We calculated the surface energy, electron affinity and mean nearest-neighbour distance of 8 films with (001) faces. The method was r2SCAN. The calculations ran in VASP 6.6.1.

| crystal | crystal structure | film | surface energy (J/m²) | electron affinity (eV) | mean nearest-neighbour distance (Å) |
|---|---|---|---|---|---|
| SiO2(001) | C2/c | 13.7 Å | 2.4 | 4.382 | 1.5855 |
| MgF2(001) | Pa-3 | 7.4 Å | 1.0 | 2.075 | 1.9329 |
| ZnS(001) | P4_2/mnm | 11.4 Å | 0.6 | 3.344 | 2.2687 |
| Na3SbS4(001) | I-43m | 14.2 Å | 0.3 | 3.939 | 2.5581 |
| MgSe(001) | rock salt | 13.6 Å | 0.4 | 3.091 | 2.6839 |
| CaSe(001) | rock salt | 5.9 Å | 0.4 | 2.190 | 2.9238 |
| SrS(001) | rock salt | 14.9 Å | 0.5 | 1.827 | 2.9958 |
| CaI2(001) | Pnnm | 9.1 Å | 0.3 | 2.152 | 3.0401 |

Crystals with a higher surface energy mostly have a smaller mean nearest-neighbour distance. Compare SrS(001) with Na3SbS4(001). SrS(001) has a surface energy of 0.5 J/m², Na3SbS4(001) one of 0.3 J/m². Still, SrS(001) has a larger mean nearest-neighbour distance, with 2.9958 Å against 2.5581 Å.